For this exercise, the refractive index at 589 nm, onset of strong absorption and median optical transition energy of 6 crystals that contain scandium were calculated with r2SCAN (shifted to the PBE0 gap), using VASP 6.6.1, and collected in the table below. Unlike the other columns, the mean atomic mass was not calculated but taken from the chemical formula.

| crystal | refractive index at 589 nm | onset of absorption above 10 per μm (eV) | mean atomic mass (u) | median optical transition energy (eV) |
|---|---|---|---|---|
| ScAg2AsS4 (P2/m) | 3.8 | 2.732 | 58.0 | 4.5 |
| ScAg2SbS4 (P2/m) | 3.5 | 2.841 | 63.8 | 4.9 |
| ScAg2BiS4 (P2/m) | 3.2 | 3.378 | 74.7 | 5.3 |
| ScInAg2S4 (P2/m) | 2.5 | 3.813 | 63.0 | 6.7 |
| YScC3N6 (Cm) | 2.1 | 4.968 | 23.1 | 8.7 |
| LaScAl2O6 (P-3m1) | 1.9 | 6.283 | 33.4 | 11.9 |

The ranking by onset of strong absorption reproduced the ranking by median optical transition energy exactly. The onset of strong absorption was highest for LaScAl2O6 and lowest for ScAg2AsS4, with values of 6.283 eV and 2.732 eV.